Crystals of space group P-31m compared by formation energy, lattice parameter a and band gap

For 6 crystals of space group P-31m, the formation energy, lattice parameter a and band gap were calculated with r2SCAN+D3(BJ) using GPAW, and the results are collected below.

```
crystal   formation energy (eV/atom)  a (Å)  band gap (eV)
GeBiTe3                       -0.187  7.346            0.5
SiBiTe3                       -0.216  7.283            0.9
GeSn2Se6                      -0.345  6.489            0.6
HfNb2Te6                      -0.644  6.503            0.0
Hf2NbTe6                      -0.798  6.675            0.0
Zr2PtS6                       -1.340  6.172            1.4
```

A larger lattice parameter a tends to come with a higher formation energy in this table. Hf2NbTe6 and GeSn2Se6 go against this: Hf2NbTe6 has a lattice parameter a of 6.675 Å and GeSn2Se6 one of 6.489 Å, but the formation energy is -0.798 eV/atom for Hf2NbTe6 and -0.345 eV/atom for GeSn2Se6, so that of Hf2NbTe6 is lower. The lattice parameter a ranges from 6.172 Å for Zr2PtS6 up to 7.346 Å for GeBiTe3.